For 20 single layers, the mean nearest-neighbour distance and energy above the bulk were calculated with SevenNet-0+D3(BJ) using SevenNet. The results are collected in the following table.

```
crystal	mean nearest-neighbour distance (Å)	energy above the bulk (J/m²)
In3Se2S	2.5987	0.28
Ga5InTe6	2.5801	0.31
SrIF	2.8192	0.26
WTeS	2.5270	0.65
BiClO	2.5734	0.42
ZnI2	2.6377	0.21
GaS	2.3466	0.29
ZnCdBr4	2.6748	0.18
Hf3SeS5	2.5469	0.42
Ga3InSe2S2	2.4099	0.28
MoTeSe	2.6050	0.55
Cd2PCl	2.5387	0.24
GaGeTe	2.5177	0.30
W2MoSe3S3	2.4449	0.52
Bi3SbTe6	3.0542	0.43
Bi2Sb4Te7Se2	2.9747	0.43
YBiTe3	3.0495	0.39
GaTlSeS	2.5274	0.41
SbAsI6	2.9118	0.22
GeAsSe	2.4114	0.35
```

The largest mean nearest-neighbour distance in the table belongs to Bi3SbTe6 (3.0542 Å), whereas the smallest mean nearest-neighbour distance is found for GaS (2.3466 Å). Comparing the columns for energy above the bulk and mean nearest-neighbour distance reveals no consistent trend.